Films with (11-20) faces, computed band gap, electron affinity and surface energy

For 7 films with (11-20) faces, band gap, electron affinity and surface energy were calculated with PBE, using SIESTA. The results are tabulated below.

```
crystal         crystal structure   film  band gap (eV)  electron affinity (eV)  surface energy (J/m²)
GaInAsN(11-20)               P3m1  5.7 Å            0.5                    4.62                  0.590
CdS(11-20)               wurtzite  4.1 Å            2.6                    3.50                  0.327
In2SbP(11-20)                 R3m  4.4 Å            1.6                    3.45                  0.330
KScTeS(11-20)                 R3m  6.1 Å            1.1                    2.96                  0.471
Al2O3(11-20)                  R3m  6.1 Å            3.9                    2.89                  1.357
Sr2PH(11-20)                 P3m1  4.4 Å            1.7                    1.13                  0.548
CsNaCl2(11-20)               R-3m  4.4 Å            5.0                    0.53                  0.165
```

A larger electron affinity generally goes with a smaller band gap, though not in every case. Compare CdS(11-20) and KScTeS(11-20): electron affinity is 3.50 eV and 2.96 eV, band gap is 2.6 eV and 1.1 eV. So CdS(11-20) has the larger electron affinity but the larger band gap. The largest band gap in the table belongs to CsNaCl2(11-20) (5.0 eV), the smallest to GaInAsN(11-20) (0.5 eV).